This table covers minimum direct gap, density and mean nearest-neighbour distance for 13 crystals of space group P2_1/m. The numbers come from calculations. They were run in the unnamed code with r2SCAN+rVV10. The mean atomic mass comes straight from the chemical formula. It is not part of the calculations.

| crystal | minimum direct gap (eV) | density (g/cm³) | mean atomic mass (u) | mean nearest-neighbour distance (Å) |
|---|---|---|---|---|
| PbSeO3 | 3.47 | 7.1 | 66.83 | 1.861 |
| WMoO6 | 2.71 | 6.3 | 46.97 | 1.768 |
| CdSnO2 | 1.26 | 6.5 | 65.78 | 2.109 |
| TiS3 | 0.51 | 3.2 | 36.01 | 2.246 |
| YP5 | 0.94 | 3.3 | 40.63 | 2.294 |
| TaVO5 | 2.11 | 5.8 | 44.56 | 1.785 |
| ZnSnO2 | 1.73 | 6.1 | 54.02 | 2.026 |
| WMoTeS3 | 1.32 | 6.9 | 83.93 | 2.453 |
| MoO3 | 3.20 | 4.8 | 35.99 | 1.755 |
| Y2Si2O7 | 6.04 | 4.1 | 31.45 | 1.723 |
| SrSeO3 | 4.17 | 4.8 | 42.92 | 1.882 |
| V2O5 | 2.11 | 3.9 | 25.98 | 1.689 |
| MgSnO2 | 2.65 | 4.6 | 43.75 | 2.025 |

Among these crystals, Y2Si2O7 has the largest minimum direct gap. TiS3 has the smallest one. The minimum direct gap tends to go against the mean nearest-neighbour distance. Crystals whose mean nearest-neighbour distance is larger mostly have a minimum direct gap that is smaller. Not every pair fits. SrSeO3 has the larger mean nearest-neighbour distance, 1.882 Å compared with 1.689 Å for V2O5. Its minimum direct gap, 4.17 eV, is larger than the 2.11 eV of V2O5. Averages help here. The 10 crystals that contain oxygen reach a mean minimum direct gap of 2.94 eV. The rest give a mean of 0.92 eV.